**The density, effective electron mass and formation energy of crystals of space group C2**

The unnamed code was used to compute the density, effective electron mass and formation energy of 13 crystals of space group C2 with r2SCAN. The table collects the results. Not every crystal here may be possible to make. Calculations of this kind cannot settle that, and some of these crystals exist only on paper.

| crystal | density (g/cm³) | electron mass (mₑ) | formation energy (eV/atom) |
|---|---|---|---|
| ScAlSi2O7 | 3.48 | 2.160 | −3.269 |
| Rb2Ag2SiGeO6 | 5.01 | 0.414 | −1.660 |
| Cs2Ag2SiGeO6 | 5.26 | 0.426 | −1.665 |
| Cd6TeS5 | 4.96 | 0.137 | −0.766 |
| Al2Ga4P5N | 3.77 | 0.202 | −0.578 |
| Zn3SiGe2P6 | 3.94 | 0.193 | −0.292 |
| Si3GeO8 | 2.75 | 0.570 | −2.692 |
| GeC2O6 | 3.99 | 0.761 | −1.194 |
| ScGaSi2O7 | 3.94 | 0.781 | −2.987 |
| Mg2Cd3Sn3O8 | 6.08 | 1.044 | −1.526 |
| ScInSi2O7 | 4.21 | 0.552 | −2.976 |
| Li2Ga2SeS3 | 3.28 | 0.347 | −1.172 |
| ZnAu2SiSe2S2 | 6.60 | 0.228 | −0.363 |

ScAlSi2O7 has the largest effective electron mass in the table, at 2.160 mₑ. Cd6TeS5 has the smallest, at 0.137 mₑ. There is a clear trend. A higher formation energy tends to come with a smaller effective electron mass. A few crystals may break it. Mg2Cd3Sn3O8 and ScInSi2O7 go against the trend. The formation energy is −1.526 eV/atom for Mg2Cd3Sn3O8 and −2.976 eV/atom for ScInSi2O7. But the effective electron mass is 1.044 mₑ for Mg2Cd3Sn3O8 and 0.552 mₑ for ScInSi2O7, so it is larger for Mg2Cd3Sn3O8. The effective electron mass drops steadily in the series ScAlSi2O7 2.160 mₑ, ScGaSi2O7 0.781 mₑ, ScInSi2O7 0.552 mₑ. Each step replaces one element with the next one down the same group.